### Current results on density and volume per atom for crystals of two elements

In this round I calculated density and volume per atom for 13 crystals of two elements using VASP 6.6.1 with LDA+SOC, and I list the values here. Unlike the other columns, the mean atomic mass needs no calculation beyond the formula.

```
crystal,structure,density (g/cm³),volume per atom (Å³),mean atomic mass (u)
PtRh,rock salt,15.22,16.2,149
KBr,rock salt,3.04,32.5,60
NaI,rock salt,4.05,30.7,75
CsCl,CsCl type,4.47,31.3,84
Ta2S,P4/mmm,11.84,18.4,131
HfGe,CsCl type,11.89,17.5,126
YHg,CsCl type,10.09,23.8,145
BaPb,rock salt,6.69,42.8,172
AgCl,rock salt,6.20,19.2,72
KI,rock salt,3.46,39.8,83
TlS,rock salt,8.64,22.7,118
PtSe2,CdI2 type,9.64,20.3,118
GaSb,Immm,7.15,22.2,96
```

I find the largest volume per atom for BaPb, at 42.8 Å³, and the smallest volume per atom for PtRh, at 16.2 Å³. Broadly, a crystal with a higher density has a smaller volume per atom in these results.

I note an exception in YHg compared with AgCl: its density is higher (10.09 g/cm³ versus 6.20 g/cm³), while its volume per atom is larger (23.8 Å³ versus 19.2 Å³). Although the atoms of YHg take up more room than those of AgCl, YHg has the higher density. This is because its mean atomic mass is 145 u, against 72 u for AgCl, and density is mean atomic mass over volume per atom. BaPb and NaI break the tendency as well. In my results BaPb has the higher density, 6.69 g/cm³ against 4.05 g/cm³ for NaI, while its volume per atom of 42.8 Å³ is larger than the 30.7 Å³ I obtained for NaI. Despite the larger volume per atom of BaPb, its density exceeds that of NaI. I attribute this to the heavier atoms of BaPb, with a mean atomic mass of 172 u compared with 75 u, since density is mean atomic mass over volume per atom.